Point defects in crystals that contain silicon: calculated density of states near the Fermi level, substitution energy, distance to the site's neighbours and change in volume per atom

The table below collects the calculated density of states near the Fermi level, substitution energy, distance to the site's neighbours and change in volume per atom of 8 point defects in crystals that contain silicon, obtained with PBEsol in VASP.

```
crystal      crystal structure                      defect  DOS within 0.4 eV of the Fermi level (states/eV per atom)  substitution energy (eV)  mean distance to neighbours (Å)  change in volume (%)
Si3C                     P-4m2   P-doped, cell of 32 atoms                                                       0.14                       0.6                             1.93                 -0.32
CoNiSi            half-Heusler  Bi-doped, cell of 24 atoms                                                       1.29                       2.0                             2.46                  4.41
NiSi2                 fluorite  Bi-doped, cell of 24 atoms                                                       0.32                       2.9                             2.52                  5.87
CaPd2Si2                I4/mmm  As-doped, cell of 25 atoms                                                       0.50                       0.0                             2.53                  0.82
RuSi                 CsCl type  Al-doped, cell of 32 atoms                                                       0.14                      -0.4                             2.56                  0.08
NiPtSi2                   P4mm  Ag-doped, cell of 32 atoms                                                       0.32                       2.3                             2.57                  0.62
Ti3Co3SiGe2                P-6  Pb-doped, cell of 27 atoms                                                       0.72                       2.3                             2.67                  3.18
NiPd2PtSi2               P-4m2  Ag-doped, cell of 24 atoms                                                       0.46                       1.7                             2.67                  0.87
```

In general, a larger change in volume per atom goes together with a higher substitution energy, though not in every case. For Ag-doped NiPd2PtSi2, the change in volume per atom of 0.87 % exceeds the 0.62 % of Ag-doped NiPtSi2, yet its substitution energy is lower, 1.7 eV against 2.3 eV, contrary to the trend. Among the 4 crystals that contain nickel, the mean change in volume per atom is 2.94 %, compared with 0.94 % for the remaining ones.